## Calculated maximum zone-centre phonon frequency without LO shift, lattice parameter a and density across crystals of space group Pm-3m

For 14 crystals of space group Pm-3m, the table gives the maximum zone-centre phonon frequency without LO shift, lattice parameter a and density that GPAW 26.7.0 yields at the r2SCAN level. The formula alone fixes the mean atomic mass, so the calculations do not affect it.

```json
[
  {"crystal": "LaGa6", "max. phonon at Γ, no LO shift (cm⁻¹)": 405.7, "a (Å)": 5.8379, "mean atomic mass (u)": 79.61, "density (g/cm³)": 4.7},
  {"crystal": "Lu3AlC", "max. phonon at Γ, no LO shift (cm⁻¹)": 411.3, "a (Å)": 4.7183, "mean atomic mass (u)": 112.78, "density (g/cm³)": 8.9},
  {"crystal": "LaB6", "max. phonon at Γ, no LO shift (cm⁻¹)": 1261.0, "a (Å)": 4.1525, "mean atomic mass (u)": 29.11, "density (g/cm³)": 4.7},
  {"crystal": "LaAl6", "max. phonon at Γ, no LO shift (cm⁻¹)": 590.3, "a (Å)": 6.0343, "mean atomic mass (u)": 42.97, "density (g/cm³)": 2.3},
  {"crystal": "SrB6", "max. phonon at Γ, no LO shift (cm⁻¹)": 1204.9, "a (Å)": 4.1896, "mean atomic mass (u)": 21.78, "density (g/cm³)": 3.4},
  {"crystal": "Mg3ZnS4", "max. phonon at Γ, no LO shift (cm⁻¹)": 315.5, "a (Å)": 5.1704, "mean atomic mass (u)": 33.32, "density (g/cm³)": 3.2},
  {"crystal": "Y3InC", "max. phonon at Γ, no LO shift (cm⁻¹)": 344.0, "a (Å)": 4.9128, "mean atomic mass (u)": 78.71, "density (g/cm³)": 5.5},
  {"crystal": "Ca3AsI3", "max. phonon at Γ, no LO shift (cm⁻¹)": 183.0, "a (Å)": 6.2347, "mean atomic mass (u)": 82.27, "density (g/cm³)": 3.9},
  {"crystal": "YB6", "max. phonon at Γ, no LO shift (cm⁻¹)": 1349.7, "a (Å)": 4.0877, "mean atomic mass (u)": 21.97, "density (g/cm³)": 3.7},
  {"crystal": "BaB6", "max. phonon at Γ, no LO shift (cm⁻¹)": 1106.1, "a (Å)": 4.2693, "mean atomic mass (u)": 28.88, "density (g/cm³)": 4.3},
  {"crystal": "Sc3SnC", "max. phonon at Γ, no LO shift (cm⁻¹)": 502.9, "a (Å)": 4.5243, "mean atomic mass (u)": 53.12, "density (g/cm³)": 4.8},
  {"crystal": "Sc3GeSn", "max. phonon at Γ, no LO shift (cm⁻¹)": 395.8, "a (Å)": 4.9996, "mean atomic mass (u)": 65.24, "density (g/cm³)": 4.3},
  {"crystal": "Lu3TlC", "max. phonon at Γ, no LO shift (cm⁻¹)": 411.8, "a (Å)": 4.7485, "mean atomic mass (u)": 148.26, "density (g/cm³)": 11.5},
  {"crystal": "CaB6", "max. phonon at Γ, no LO shift (cm⁻¹)": 1279.9, "a (Å)": 4.1376, "mean atomic mass (u)": 14.99, "density (g/cm³)": 2.5}
]
```

Of all entries, YB6 has the highest maximum zone-centre phonon frequency without LO shift, at 1349.7 cm⁻¹, and Ca3AsI3 has the lowest, at 183.0 cm⁻¹. A larger lattice parameter a tends to go with a lower maximum zone-centre phonon frequency without LO shift in this set. An exception is LaAl6, whose lattice parameter a of 6.0343 Å is larger than that of Y3InC (4.9128 Å), while its maximum zone-centre phonon frequency without LO shift, 590.3 cm⁻¹, is higher than that of Y3InC, 344.0 cm⁻¹. Replacing the element by the next one down its group, as in CaB6 1279.9 cm⁻¹, SrB6 1204.9 cm⁻¹, BaB6 1106.1 cm⁻¹, decreases the maximum zone-centre phonon frequency without LO shift each time.